# Crystals of space group R-3c, calculated density, minimum direct gap, lattice parameter c and mean nearest-neighbour distance

The table below lists density, minimum direct gap, lattice parameter c and mean nearest-neighbour distance for 6 crystals of space group R-3c, calculated with PBE+D3 in SIESTA.

| crystal | density (g/cm³) | minimum direct gap (eV) | c (Å) | mean nearest-neighbour distance (Å) |
|---|---|---|---|---|
| LaAlO3 | 6.5 | 3.914 | 13.1443 | 2.033 |
| GaBiO3 | 9.0 | 2.442 | 13.3035 | 2.082 |
| LiBiO3 | 7.0 | 0.327 | 14.3942 | 1.959 |
| In2O3 | 6.9 | 0.941 | 14.7043 | 2.162 |
| CdCO3 | 4.9 | 3.756 | 16.2965 | 1.507 |
| NaNO3 | 2.2 | 3.096 | 16.4695 | 1.505 |

The highest density in the table belongs to GaBiO3 at 9.0 g/cm³, the lowest to NaNO3 at 2.2 g/cm³. Density generally follows mean nearest-neighbour distance: crystals whose mean nearest-neighbour distance is larger mostly have a higher density. Compare LaAlO3 and LiBiO3: LaAlO3 has the larger mean nearest-neighbour distance (2.033 Å, 1.959 Å), yet its density of 6.5 g/cm³ is lower than that of LiBiO3, 7.0 g/cm³.